On the bulk modulus, formation energy, density and shear modulus of crystals of four elements

For 14 crystals of four elements, the bulk modulus, formation energy, density and shear modulus were computed with UPET using PET-OMat-S. The values are collected in the table below.

```
crystal       structure  bulk modulus (GPa)  formation energy (eV/atom)  density (g/cm³)  shear modulus (GPa)
Ta2W4C3N3            Cm                 356                      −0.503           15.213               239.80
ScAl2InN4        P4/mmm                 204                      −0.828            5.276               136.86
TiCrCN              R3m                 215                      −0.747            5.557               103.34
TiMoCS            P-6m2                 193                      −0.805            6.198               103.14
FeCoNi5Pt          Immm                 196                      −0.056           10.760                93.33
Ti2Ni2SiGe       P2_1/m                 160                      −0.742            6.394                80.28
ZrCoNiSi2         I-4m2                 167                      −0.791            6.449                79.22
TaNbAl12W2         Pmmm                 131                      −0.256            6.426                76.65
TiAlCoRh           Pmmm                 173                      −0.719            7.290                65.03
VCoRuSi6           P3m1                 143                      −0.267            4.875                49.45
CaLaPd4Ge4         C2/m                  90                      −0.780            7.586                29.84
In4SbP2N           Pmm2                  56                      −0.024            5.382                27.43
Ga3In3Sb2As4       P3m1                  47                      −0.182            5.254                24.61
CuSnTeSe            R3m                  58                      −0.164            6.853                18.08
```

Of the crystals listed, Ta2W4C3N3 has the highest shear modulus, at 239.80 GPa, and CuSnTeSe the lowest, at 18.08 GPa. A higher shear modulus generally goes along with a higher bulk modulus in this table. Counter to this trend, the shear modulus of Ti2Ni2SiGe (80.28 GPa) is higher than that of TiAlCoRh (65.03 GPa), and yet the bulk modulus of Ti2Ni2SiGe (160 GPa) is lower than that of TiAlCoRh (173 GPa). A mean shear modulus of 148.76 GPa holds for the 3 crystals that contain carbon, and one of 61.89 GPa for all other entries.